### Computed defect formation energy, density of states near the Fermi level and maximum shift of a host atom for a set of point defects in crystals that contain aluminium

Calculations with PBEsol in the unnamed code gave the defect formation energy, density of states near the Fermi level and maximum shift of a host atom of the 9 point defects in crystals that contain aluminium shown below.

```
crystal     crystal structure                                                              defect  defect formation energy (eV)  DOS within 0.4 eV of the Fermi level (states/eV per atom)  max. shift of a host atom (Å)
AlSi2O6                  C222                                    H interstitial, cell of 37 atoms                        -1.638                                                        0.5                            0.4
Ti2NbAlCo8               Pmm2  Nb-on-Ti antisite (next to 12 Co, 2 Nb and 2 Ti), cell of 24 atoms                         0.509                                                        1.4                            0.0
Al8Mo3                   C2/m                         Mo vacancy (12-fold site), cell of 32 atoms                         0.843                                                        0.2                            0.2
LaYAl6                  P-6m2                          Al vacancy (site 1 of 2), cell of 47 atoms                         1.685                                                        0.4                            0.1
MgAl3B8                  Pmmm                           B vacancy (site 3 of 3), cell of 47 atoms                         2.963                                                        0.2                            0.1
Zr2Al3Au                 R-3m                                        Au vacancy, cell of 47 atoms                         2.992                                                        0.8                            0.1
ZnAl3C3                   R3m                                        Zn vacancy, cell of 27 atoms                         3.046                                                        0.5                            0.5
TaAlCu                   Amm2          Ta vacancy (next to 5 Al, 7 Cu and 4 Ta), cell of 35 atoms                         3.111                                                        0.5                            0.1
Sr4AlMoO8                Cmmm                          O vacancy (next to 1 Al), cell of 27 atoms                         5.077                                                        0.3                            0.3
```

Of all entries, the O vacancy in Sr4AlMoO8 has the highest defect formation energy, at 5.077 eV. The H interstitial in AlSi2O6 has the lowest, at -1.638 eV. Sorting by defect formation energy gives no consistent order in maximum shift of a host atom. The Au vacancy in Zr2Al3Au and the Zn vacancy in ZnAl3C3 have nearly the same defect formation energy, 2.992 eV and 3.046 eV, but clearly different maximum shifts of a host atom, 0.1 Å and 0.5 Å.